**Crystals of space group P3m1: density and volume per atom**

For 9 crystals of space group P3m1, the density and volume per atom listed here come from calculations with r2SCAN, carried out in VASP. The mean atomic mass shown alongside follows from the formula alone and is not a calculated result.

<table>
<tr><th>crystal</th><th>mean atomic mass (u)</th><th>density (g/cm³)</th><th>volume per atom (Å³)</th></tr>
<tr><td>Si3GeC4</td><td>25.62</td><td>3.97</td><td>10.7</td></tr>
<tr><td>B3BiAs2</td><td>65.21</td><td>6.77</td><td>16.0</td></tr>
<tr><td>TaNb3Ni8</td><td>77.43</td><td>10.16</td><td>12.7</td></tr>
<tr><td>Nb2Mo2CN3</td><td>53.97</td><td>8.43</td><td>10.6</td></tr>
<tr><td>MgZn2Te3</td><td>89.64</td><td>4.93</td><td>30.2</td></tr>
<tr><td>Ti2WMoSe2S2</td><td>74.70</td><td>7.94</td><td>15.6</td></tr>
<tr><td>InAuSe2</td><td>117.43</td><td>6.79</td><td>28.7</td></tr>
<tr><td>Sr4AlIn3Sn4</td><td>99.73</td><td>5.36</td><td>30.9</td></tr>
<tr><td>SiGe4Sn</td><td>72.89</td><td>4.99</td><td>24.2</td></tr>
</table>

There is a general trend linking the two properties. Crystals whose mean atomic mass is higher mostly have a volume per atom that is larger too. TaNb3Ni8 and B3BiAs2 go against the tendency: TaNb3Ni8 has the higher mean atomic mass of the two (77.43 u against 65.21 u), while its volume per atom is smaller (12.7 Å³ against 16.0 Å³). Nb2Mo2CN3 has the smallest volume per atom in the table (10.6 Å³), and Sr4AlIn3Sn4 the largest (30.9 Å³).